The table lists the mean nearest-neighbour distance, density of states near the Fermi level and density of 8 crystals that contain niobium, calculated with PBEsol in CP2K 2026.2. Mean atomic masses were computed from the formula of each crystal and are not results of the calculations.

| crystal | structure | mean nearest-neighbour distance (Å) | mean atomic mass (u) | DOS within 0.2 eV of the Fermi level (states/eV per atom) | density (g/cm³) |
|---|---|---|---|---|---|
| TaNbAs2 | Cm | 2.61 | 106 | 0.522 | 10.02 |
| Nb3Mo3C4 | P4mm | 2.10 | 61 | 0.474 | 8.36 |
| Nb3CN2 | Immm | 2.18 | 53 | 0.415 | 8.21 |
| Nb6AlSb | Pm-3 | 2.64 | 88 | 1.329 | 8.21 |
| Nb2CN | R-3m | 2.20 | 53 | 0.320 | 8.02 |
| SrNb2SnO6 | P4/mmm | 2.19 | 49 | 0.305 | 6.12 |
| SrCaNb2O6 | P4/mmm | 2.18 | 41 | 0.241 | 5.23 |
| TiNbSi4 | Amm2 | 2.51 | 42 | 0.418 | 4.85 |

For most pairs of crystals in the table, the one with the higher mean atomic mass also has the higher density. An exception is Nb6AlSb: its mean atomic mass is higher than that of Nb3Mo3C4 (88 u against 61 u), yet its density is lower (8.21 g/cm³ against 8.36 g/cm³). The relation used is density = 1.6605 × (mean atomic mass in u) / (volume per atom in Å³), with the density in g/cm³. The density ranges from 4.85 g/cm³ for TiNbSi4 to 10.02 g/cm³ for TaNbAs2.